Calculated electron affinity and minimum direct gap of films with (100) faces that contain tin

For 7 films with (100) faces that contain tin, the electron affinity and minimum direct gap were calculated with LDA in GPAW 26.7.0. The values are collected in the following table. The geometries had been optimized with PBE prior to the calculations reported here.

\begin{tabular}{lrrrr}
\hline
crystal & crystal structure & film & electron affinity (eV) & minimum direct gap (eV) \\
\hline
Na2ZnSnSb2(100) & – & 9 Å, Sn at the surface & 3.7 & 0.280 \\
SnPbSe2(100) & P4/nmm & 4.3 Å & 3.8 & 1.379 \\
Si2SnC3(100) & Imm2 & 9.7 Å & 5.1 & 0.623 \\
TiSnPb2O6(100) & I4/m & 11.4 Å & 4.3 & 2.060 \\
HfSnO4(100) & Cmmm & 10.3 Å & 6.7 & 0.999 \\
SnO2(100) & – & 7 Å, O at the surface & 6.8 & 1.542 \\
SiSn(100) & Pmma & 4.2 Å, H-capped & 3.2 & 1.921 \\
\hline
\end{tabular}

Among these crystals, TiSnPb2O6(100) has the largest minimum direct gap, at 2.060 eV, and Na2ZnSnSb2(100) the smallest, at 0.280 eV. The electron affinity and the minimum direct gap show no clear relation in this table.